Computed formation energy and volume per atom for a set of crystals of space group P3m1

Calculated values of formation energy and volume per atom are given for 10 crystals of space group P3m1. All calculations were carried out in UPET 0.3.1 at the PET-MAD-S 1.6 level.

```
crystal	formation energy (eV/atom)	volume per atom (Å³)
SiPb7	0.2844	38.505
Si2Sn3Pb3	0.2387	33.449
In3Sb2As	-0.2636	32.691
Ge4SnPb3	0.1911	31.412
Cd6Te2SeS3	-0.6968	28.962
AlIn2SbP2	-0.3387	26.588
TaSiGe2	0.5774	22.619
Al2CuAg	0.0031	15.107
TaSi4C5	-0.2057	11.095
SnC5	1.2196	9.002
```

The formation energies range from -0.6968 eV/atom for Cd6Te2SeS3 to 1.2196 eV/atom for SnC5. For the crystals listed here, the volume per atom and the formation energy appear to be unrelated. For the subset of 3 crystals that contain tin, the average formation energy amounts to 0.5498 eV/atom, whereas the other crystals average -0.0914 eV/atom.